For 10 crystals of three elements, the elastic constant C33 and elastic constant C13 were calculated with PBEsol using the unnamed plane-wave code, and the results are given in the table.

```
crystal	structure	C33 (GPa)	C13 (GPa)
Al2HgTe4	P-42m	44.46	23
CaRu2O6	P-31m	93.60	64
Al7As6P	R3	144.33	39
CoAuSn2	P-3m1	228.81	81
Zr2InC	P6_3/mmc	233.11	65
TiAl2Rh	P-6m2	265.14	107
V2GaC	R-3m	319.67	111
TiTaIr2	P4/mmm	410.18	217
YAl4N5	I4/mmm	414.15	135
Ti4CN2	I4/mmm	435.78	121
```

A broad positive relation between elastic constant C33 and elastic constant C13 is seen: the crystals with a higher elastic constant C33 mostly show a higher elastic constant C13. The tendency does not hold for Ti4CN2 and TiTaIr2. With an elastic constant C33 of 435.78 GPa, Ti4CN2 exceeds TiTaIr2 (410.18 GPa), but its elastic constant C13, 121 GPa, is lower than that of TiTaIr2, 217 GPa. For TiTaIr2 and YAl4N5, the elastic constant C33 is almost identical (410.18 GPa against 414.15 GPa), whereas the elastic constant C13 differs clearly (217 GPa against 135 GPa). The elastic constant C33 is highest for Ti4CN2 (435.78 GPa) and lowest for Al2HgTe4 (44.46 GPa).